**Density and mean nearest-neighbour distance of crystals that contain titanium**

We ran AM05 calculations in SIESTA 5.4.2 for 11 crystals that contain titanium, and the table gives their density and mean nearest-neighbour distance. Mean atomic masses are listed for reference. They follow from the formula alone.

| crystal | mean atomic mass (u) | density (g/cm³) | mean nearest-neighbour distance (Å) |
|---|---|---|---|
| Ti2N2O (Cmc2_1) | 27.95 | 2.84 | 1.845 |
| TiGeO4 (P-42_1m) | 30.75 | 5.07 | 1.922 |
| TiN (rock salt) | 30.94 | 5.49 | 2.107 |
| Ti2CuS4 (spinel) | 41.07 | 3.93 | 2.284 |
| TiSnO3 (cubic perovskite) | 42.91 | 5.95 | 2.119 |
| Ti2CuMo (Heusler) | 63.81 | 7.30 | 2.661 |
| Ti3Ta3Si2C4 (P3m1) | 65.89 | 8.97 | 2.229 |
| TiZn2Pd (Heusler) | 71.26 | 8.56 | 2.619 |
| TiCoSb (half-Heusler) | 76.19 | 7.72 | 2.518 |
| Hf5TiN6 (P4/mmm) | 85.36 | 12.73 | 2.198 |
| Y2Zr3Hf2Ti (Fmm2) | 107.04 | 7.64 | 3.079 |

For the mean nearest-neighbour distance, the two ends of the table are Ti2N2O at 1.845 Å and Y2Zr3Hf2Ti at 3.079 Å. There is a tendency for the mean atomic mass to be higher in crystals whose mean nearest-neighbour distance is larger. An exception appears with Ti2CuMo (mean nearest-neighbour distance 2.661 Å, mean atomic mass 63.81 u) and Hf5TiN6 (mean nearest-neighbour distance 2.198 Å, mean atomic mass 85.36 u): the crystal with the larger mean nearest-neighbour distance, Ti2CuMo, has the lower mean atomic mass.